### Maximum zone-centre phonon frequency without LO shift, density of states near the Fermi level and volume per atom of crystals that contain silver, calculated values

We report the maximum zone-centre phonon frequency without LO shift, density of states near the Fermi level and volume per atom of 7 crystals that contain silver. Each value was calculated with LDA, as implemented in GPAW.

```
crystal	structure	max. phonon at Γ, no LO shift (cm⁻¹)	DOS within 0.2 eV of the Fermi level (states/eV per atom)	volume per atom (Å³)
ZnAg	CsCl type	166.9	0.23	14.51
MnNiAg2	P4/mmm	222.1	0.59	13.91
Cd2AgSn	F-43m	99.2	0.49	20.48
Ag2H	CdI2 type	458.9	0.14	11.63
Li2AlAg	F-43m	415.4	0.31	14.52
Li2AgPd	Heusler	439.0	0.23	13.09
ScGaAg2	Heusler	225.8	0.35	16.50
```

Crystals with a higher maximum zone-centre phonon frequency without LO shift tend to have a smaller volume per atom. Compared with MnNiAg2, Li2AlAg has a higher maximum zone-centre phonon frequency without LO shift (415.4 cm⁻¹ against 222.1 cm⁻¹) but a larger volume per atom (14.52 Å³ against 13.91 Å³), contrary to the trend. The largest volume per atom in the set belongs to Cd2AgSn, at 20.48 Å³, while Ag2H has the smallest volume per atom, at 11.63 Å³.